The table below collects the effective hole mass and band gap of 10 crystals of space group P3m1, all of which were calculated with WC in FLEUR. Structural relaxation had been performed earlier with PBEsol, and the resulting crystal structures were used as they were.

```json
[
  {"crystal": "La2YAlO6", "hole mass (mₑ)": 4.0, "band gap (eV)": 2.8},
  {"crystal": "MgPb2SeS2", "hole mass (mₑ)": 0.7, "band gap (eV)": 0.9},
  {"crystal": "Si3PbC4", "hole mass (mₑ)": 0.6, "band gap (eV)": 0.4},
  {"crystal": "AlBP2", "hole mass (mₑ)": 0.4, "band gap (eV)": 0.3},
  {"crystal": "InBN2", "hole mass (mₑ)": 0.4, "band gap (eV)": 0.8},
  {"crystal": "MgZn2SeS2", "hole mass (mₑ)": 0.3, "band gap (eV)": 1.7},
  {"crystal": "Zn2Cd2SeS3", "hole mass (mₑ)": 0.3, "band gap (eV)": 0.7},
  {"crystal": "MgZn2Se3", "hole mass (mₑ)": 0.3, "band gap (eV)": 1.4},
  {"crystal": "Al3As2P", "hole mass (mₑ)": 0.3, "band gap (eV)": 1.2},
  {"crystal": "CaMg2BiP", "hole mass (mₑ)": 0.2, "band gap (eV)": 0.6}
]
```

Within this set, La2YAlO6 has the largest band gap, at 2.8 eV, whereas AlBP2 has the smallest band gap, at 0.3 eV. No clear relation between the band gap and the effective hole mass emerges from these results. With WC, band gaps generally come out smaller than in measurements.